We calculated the change in volume per atom and distance to the site's neighbours of 14 indium-doped crystals with PBEsol in GPAW 26.7.0, and the results are listed below.

| crystal | crystal structure | defect | change in volume (%) | mean distance to neighbours (Å) |
|---|---|---|---|---|
| Si5Ge7 | Cm | In-doped, cell of 36 atoms | 1.194 | 2.53 |
| GeTe | R3m | In-doped, −1.5% biaxial strain in the (0001) plane, cell of 32 atoms | 0.543 | 3.02 |
| SiSnC | P3m1 | In-doped, cell of 24 atoms | -0.221 | 2.24 |
| Si3Ge3N8 | C2 | In-doped, cell of 28 atoms | 4.307 | 2.09 |
| CdO | wurtzite | In-doped, −1% biaxial strain in the (0001) plane, cell of 36 atoms | 0.141 | 2.08 |
| Si5GeN8 | Pm | In-doped, cell of 28 atoms | 4.766 | 2.01 |
| MgAl2 | I4_1/amd | In-doped, +1.5% biaxial strain in the (001) plane, cell of 24 atoms | 1.430 | 2.83 |
| Cu2ZnSnS4 | I-42m | In-doped, cell of 32 atoms | -0.111 | 2.46 |
| CuAu2 | P-3m1 | In-doped, cell of 27 atoms | 0.710 | 2.84 |
| Pd | fcc | In-doped, cell of 27 atoms | 1.012 | 2.76 |
| Ga4SbAs3 | P3m1 | In-doped, cell of 32 atoms | 1.292 | 2.65 |
| SiGe4Sn | P3m1 | In-doped, cell of 24 atoms | -0.531 | 2.57 |
| Ge | diamond | In-doped, cell of 32 atoms | 1.248 | 2.57 |
| Si3Ge2 | Cm | In-doped, cell of 30 atoms | 1.829 | 2.54 |

The change in volume per atom does not follow the distance to the site's neighbours in any obvious way across this set of crystals.